**Minimum optical phonon frequency, density and longitudinal speed of sound for a set of crystals of space group Pm that contain copper**

The table below lists the minimum optical phonon frequency, density and longitudinal speed of sound of 14 crystals of space group Pm that contain copper, calculated with MACE-MPA-0 in MACE.

| crystal | min. optical phonon at Γ (cm⁻¹) | density (g/cm³) | longitudinal speed of sound (km/s) |
|---|---|---|---|
| CuSiH2O4 | 134 | 4.1 | 6.1 |
| MgZn2CuO4 | 85 | 4.8 | 5.9 |
| MgCdCu2O4 | 66 | 5.2 | 5.1 |
| Al3CoNiCu | 77 | 6.0 | 6.5 |
| Al2Co3Ni2Cu3 | 79 | 7.5 | 5.7 |
| AlCu3Ag3Sn | 69 | 8.6 | 3.7 |
| Cu5AgSn2 | 46 | 9.0 | 3.8 |
| NiCu2Sn | 87 | 9.1 | 4.5 |
| NiCu4AgSn2 | 77 | 9.1 | 4.1 |
| NiCu3Ag2Sn2 | 52 | 9.2 | 3.7 |
| Cu2Ag10Sn3Sb | 32 | 9.3 | 3.1 |
| Ni4CuAg7Sn4 | 31 | 9.4 | 3.4 |
| Ni3CuAg2Sn2 | 52 | 9.5 | 4.0 |
| Cu3AgPt2 | 61 | 13.3 | 4.2 |

- Al3CoNiCu has the highest longitudinal speed of sound in the table, 6.5 km/s, and Cu2Ag10Sn3Sb the lowest, 3.1 km/s.
- As a rule, the minimum optical phonon frequency tends to be higher where the longitudinal speed of sound is higher.
- Compare Al3CoNiCu and NiCu2Sn: Al3CoNiCu has a higher longitudinal speed of sound, 6.5 km/s against 4.5 km/s, and still its minimum optical phonon frequency of 77 cm⁻¹ is lower than the 87 cm⁻¹ of NiCu2Sn.
- A further exception is MgCdCu2O4 compared with NiCu4AgSn2. The longitudinal speed of sound of MgCdCu2O4 is higher (5.1 km/s versus 4.1 km/s), while its minimum optical phonon frequency is lower (66 cm⁻¹ versus 77 cm⁻¹).
- Splitting the table helps here: 8 crystals contain silver, with a mean longitudinal speed of sound of 3.8 km/s, while the other crystals average 5.6 km/s.